## Crystals that contain tin with their calculated Young's modulus and bulk modulus

The Young's modulus and bulk modulus of 13 crystals that contain tin are collected here. Each value is the result of a calculation with PET-MAD-S 1.6 in UPET 0.3.1.

```
crystal,structure,Young's modulus (GPa),bulk modulus (GPa)
InAgAuSn,P3m1,31.52,65.7
GeSnTeSe,Cm,44.15,28.4
Mg6AlSn,P-6m2,52.85,44.2
ZnCdSn2Sb4,I-4,53.33,42.4
MoSn3S8,R-3m,62.84,41.0
CuAg2Sn,Pmn2_1,62.91,90.9
SnS2,Fd-3m,71.22,47.2
Li2MgGe2Sn,R3m,71.93,42.8
Cu3Ag3Sn2,Pmm2,74.95,95.7
GeSnPb3C3,Pm,87.57,69.0
Si9Ge2Sn,Fmm2,100.13,73.5
Si4Ge4SnC,Cm,135.31,85.7
SiSnC2,P6_3mc,294.72,174.5
```

The Young's modulus is highest for SiSnC2, at 294.72 GPa, and lowest for InAgAuSn, at 31.52 GPa. The bulk modulus mostly follows the Young's modulus. A higher Young's modulus usually comes with a higher bulk modulus.

MoSn3S8 and InAgAuSn go against this. Although MoSn3S8 has the higher Young's modulus of the two (62.84 GPa and 31.52 GPa), its bulk modulus of 41.0 GPa is lower than the 65.7 GPa of InAgAuSn. Of the crystals listed, 3 contain silicon. Their mean Young's modulus is 176.72 GPa, while the remaining crystals average 61.33 GPa.